Films that contain oxygen: band gap and electron affinity

For 18 films that contain oxygen we calculated the band gap and electron affinity with PBE+D3(BJ) in VASP, and the table collects those values. The structures weren't relaxed again. They had been relaxed with PBEsol before.

```
crystal         crystal structure                     film  band gap (eV)  electron affinity (eV)
SnO2(001)                  rutile                    4.8 Å           0.50                   5.659
Ag2O(111)                   Pn-3m                    8.2 Å           0.58                   4.463
GeSnO4(001)                P2_1/c                    7.4 Å           0.94                   6.417
Cd2SnO4(010)                 Pbam                    5.0 Å           0.95                   4.684
Al2SiGeO7(010)                 Cm                    3.9 Å           1.17                   4.514
MgZnO2(110)                P4/mmm                   10.6 Å           1.30                   3.157
Ba2PbO4(001)               I4/mmm                   19.9 Å           1.37                   2.591
SiGeO4(010)                  Cmmm                    9.2 Å           1.94                   5.558
Bi2SO2(101)                I4/mmm                    7.3 Å           2.05                   2.817
Bi2O3(0001)                  R-3c                    6.9 Å           2.13                   1.839
GeO2(100)                  rutile                   11.1 Å           2.13                   6.213
SiO2(100)                P4_32_12                   12.6 Å           2.49                   4.336
SrMgO2(001)                  Pnma                   10.8 Å           2.88                   2.651
MgSnO3(0001)                  R-3                    4.7 Å           3.13                   2.456
Mg2Ge3O8(100)                   –  10 Å, Mg at the surface           3.20                   2.295
Al2O3(0001)                  R-3c                    8.7 Å           4.82                   1.833
CO2(0001)                  P3_121                    6.1 Å           5.11                   4.096
BeO(101)                 P4_2/mnm                   11.6 Å           5.58                   1.614
```

There's a tendency here in the other direction. Where the electron affinity is larger, the band gap is usually smaller. Not every crystal fits, though. CO2(0001) has an electron affinity of 4.096 eV against 1.839 eV for Bi2O3(0001), but its band gap, at 5.11 eV, is larger than the 2.13 eV of Bi2O3(0001). For band gap, the two ends are BeO(101) at 5.58 eV and SnO2(001) at 0.50 eV.